**Films that contain tin: maximum atomic spin moment and mean nearest-neighbour distance**

Calculations with PBEsol in the unnamed plane-wave code gave the maximum atomic spin moment and mean nearest-neighbour distance shown here. The set covers 10 films that contain tin.

| crystal | crystal structure | film | max. spin moment of an atom (μB) | mean nearest-neighbour distance (Å) |
|---|---|---|---|---|
| Ti3Sn(110) | Fm-3m | 6.9 Å | 0.9 | 2.7592 |
| Mn3Sn(0001) | P6_3/mmc | 6.4 Å | 2.3 | 2.5302 |
| CoNiAg4Sn2(100) | – | 9 Å, Co at the surface | 1.3 | 2.6989 |
| FeSn(10-11) | – | 8 Å, Sn at the surface | 2.3 | 2.5377 |
| Fe3Sn(0001) | P6_3/mmc | 8.5 Å | 2.4 | 2.4977 |
| Fe4Sn3Pb(10-11) | – | 8 Å, Pb at the surface | 2.4 | 2.5469 |
| ThCo2Sn2(100) | P4/nmm | 6.6 Å | 0.6 | 2.5531 |
| MnCoSn(11-20) | P6_3/mmc | 4.3 Å | 3.1 | 2.5058 |
| CoCuSn4(101) | P4/mmm | 3.6 Å | 0.6 | 2.6066 |
| InFe4Sn3(10-11) | – | 8 Å, In at the surface | 2.4 | 2.5423 |

A larger mean nearest-neighbour distance usually goes with a smaller maximum atomic spin moment in this table. Not all pairs follow the trend. Fe4Sn3Pb(10-11) has a larger mean nearest-neighbour distance than Mn3Sn(0001) (2.5469 Å vs. 2.5302 Å). Its maximum atomic spin moment is larger, though: 2.4 μB vs. 2.3 μB. Split the table by whether the crystals contain iron. The 4 that do have a mean maximum atomic spin moment of 2.4 μB. The others have 1.5 μB. The mean nearest-neighbour distance hardly separates Fe4Sn3Pb(10-11) (2.5469 Å) from ThCo2Sn2(100) (2.5531 Å). The maximum atomic spin moment does, at 2.4 μB and 0.6 μB.